Here we turn to 12 crystals of space group Cm. Their band gaps, as calculated with PBEsol in Quantum ESPRESSO, are listed in the table that follows. The geometries entering these calculations come from a prior relaxation with PBE. The column for the mean atomic mass requires no calculation, as it is given by the formula of each crystal.

```
crystal,band gap (eV),mean atomic mass (u)
Si2GeSn3C6,1.0,46.42
Y2ScInN4,0.9,49.20
Cs4Sb3AsP2,0.4,103.38
Ta3WC2N2,0.0,97.34
Al2GaN3,3.1,27.62
CoNiPt6Si4Ge4,0.0,105.69
K4P3Br3,1.9,48.90
ScGa3O6,2.4,35.01
Sc3GaInN5,1.0,38.94
Si10GeC,0.2,30.46
YAl3N4,2.3,28.23
AlGaIn3Sb5,0.0,105.00
```

If we separate out the 3 crystals that contain aluminium, their mean band gap comes to 1.8 eV, compared with 0.9 eV for the others. The table suggests that the mean atomic mass generally runs against the band gap: crystals whose band gap is larger mostly have a mean atomic mass that is lower. The tendency does not hold for K4P3Br3 and Si10GeC. With a larger band gap (1.9 eV against 0.2 eV), K4P3Br3 still has a higher mean atomic mass (48.90 u against 30.46 u). Band gaps calculated with PBEsol are usually smaller than the measured ones.